### Table of formation energy, density and volume per atom for crystals of space group P2_1/m

The following table contains the formation energy, density and volume per atom of 13 crystals of space group P2_1/m. None of the values are measured. They were obtained from calculations with r2SCAN in the unnamed code. The mean atomic mass is not a result of the calculations. It follows directly from the chemical formula.

```json
[
  {"crystal": "Sc2Si2O7", "formation energy (eV/atom)": -3.3833, "density (g/cm³)": 3.48, "volume per atom (Å³)": 11.205, "mean atomic mass (u)": 23.46},
  {"crystal": "Si2GeN4", "formation energy (eV/atom)": -0.9013, "density (g/cm³)": 3.98, "volume per atom (Å³)": 11.012, "mean atomic mass (u)": 26.40},
  {"crystal": "Y2Si2O7", "formation energy (eV/atom)": -3.5068, "density (g/cm³)": 4.06, "volume per atom (Å³)": 12.851, "mean atomic mass (u)": 31.45},
  {"crystal": "Al6Se7", "formation energy (eV/atom)": -0.7278, "density (g/cm³)": 4.24, "volume per atom (Å³)": 21.524, "mean atomic mass (u)": 54.98},
  {"crystal": "Ga6S7", "formation energy (eV/atom)": -0.6267, "density (g/cm³)": 4.27, "volume per atom (Å³)": 19.217, "mean atomic mass (u)": 49.44},
  {"crystal": "BeGa2O4", "formation energy (eV/atom)": -2.2877, "density (g/cm³)": 4.49, "volume per atom (Å³)": 11.226, "mean atomic mass (u)": 30.35},
  {"crystal": "La2Si2O7", "formation energy (eV/atom)": -3.4690, "density (g/cm³)": 4.54, "volume per atom (Å³)": 14.813, "mean atomic mass (u)": 40.54},
  {"crystal": "Ti2CoNiSi2", "formation energy (eV/atom)": -0.8153, "density (g/cm³)": 5.79, "volume per atom (Å³)": 12.877, "mean atomic mass (u)": 44.92},
  {"crystal": "Zr2N2O", "formation energy (eV/atom)": -2.3066, "density (g/cm³)": 5.88, "volume per atom (Å³)": 12.794, "mean atomic mass (u)": 45.29},
  {"crystal": "TaNbO5", "formation energy (eV/atom)": -2.9763, "density (g/cm³)": 6.04, "volume per atom (Å³)": 13.904, "mean atomic mass (u)": 50.55},
  {"crystal": "Ti2NiCu", "formation energy (eV/atom)": -0.2296, "density (g/cm³)": 6.59, "volume per atom (Å³)": 13.741, "mean atomic mass (u)": 54.49},
  {"crystal": "InAu2Sb", "formation energy (eV/atom)": -0.1209, "density (g/cm³)": 11.65, "volume per atom (Å³)": 22.473, "mean atomic mass (u)": 157.63},
  {"crystal": "Pt2SiGe", "formation energy (eV/atom)": -0.5843, "density (g/cm³)": 12.91, "volume per atom (Å³)": 15.781, "mean atomic mass (u)": 122.72}
]
```

The highest formation energy in the table belongs to InAu2Sb (-0.1209 eV/atom), while Y2Si2O7 has the lowest (-3.5068 eV/atom). Crystals with a higher formation energy tend to have a higher mean atomic mass as well, although the relation is not strict. The comparison of Si2GeN4 with La2Si2O7 runs against this pattern. Although Si2GeN4 has a higher formation energy (-0.9013 eV/atom versus -3.4690 eV/atom), its mean atomic mass of 26.40 u is lower than that of La2Si2O7 (40.54 u). Ti2CoNiSi2 and TaNbO5 also do not follow the tendency. Of the two, Ti2CoNiSi2 has the higher formation energy, -0.8153 eV/atom against -2.9763 eV/atom. Its mean atomic mass, however, is lower, at 44.92 u against 50.55 u for TaNbO5. The series Sc2Si2O7 -3.3833 eV/atom, Y2Si2O7 -3.5068 eV/atom, La2Si2O7 -3.4690 eV/atom differs only in one element, taken from successive rows of the same group, and its formation energy changes direction along the way. If the table is divided into the 6 crystals that contain oxygen and the others, the mean formation energy of the two groups is -2.9883 eV/atom and -0.5723 eV/atom respectively.